### The outward shift of the neighbours and maximum shift of a host atom of point defects in crystals that contain molybdenum from calculation

Calculations with PET-OMat-S in UPET 0.3.1 gave the outward shift of the neighbours and maximum shift of a host atom for 12 point defects in crystals that contain molybdenum, which are tabulated below.

| crystal | crystal structure | defect | mean outward shift of neighbours (Å) | max. shift of a host atom (Å) |
|---|---|---|---|---|
| HfMo2 | cubic Laves | Hf vacancy, cell of 23 atoms | 0.00 | 0.018 |
| WMo | C2/m | W vacancy (next to 2 Mo and 6 W), cell of 23 atoms | -0.02 | 0.029 |
| Ta5MoN6 | P-31m | Mo-on-Ta antisite (site 2 of 3), cell of 36 atoms | 0.01 | 0.031 |
| Nb3MoN4 | P-6m2 | Mo-on-Nb antisite (site 2 of 2), cell of 32 atoms | -0.04 | 0.039 |
| Pd4Mo | R-3m | Pd vacancy (next to 12 Pd), cell of 34 atoms | -0.03 | 0.044 |
| MoS2 | – | S vacancy, sheet, cell of 35 atoms | 0.03 | 0.068 |
| WMoC2 | Pmm2 | Mo vacancy, cell of 31 atoms | 0.08 | 0.086 |
| NbWMoSi6 | Fmm2 | Si vacancy (next to 3 Mo, 1 Nb, 5 Si and 1 W), cell of 26 atoms | 0.01 | 0.091 |
| WMo2Ge6 | C222 | Mo-on-Ge antisite (next to 5 Ge, 2 Mo and 3 W), cell of 36 atoms | -0.02 | 0.092 |
| MoSe2 | – | Mo-on-Se antisite, sheet, cell of 36 atoms | 0.03 | 0.103 |
| Li4CrMoO8 | Amm2 | Li vacancy (site 2 of 3), cell of 27 atoms | 0.10 | 0.131 |
| WMoO6 | P4mm | O vacancy (next to 1 Mo and 1 W), cell of 31 atoms | -0.05 | 2.294 |

The values gave no indication of a clear link between the maximum shift of a host atom and the outward shift of the neighbours.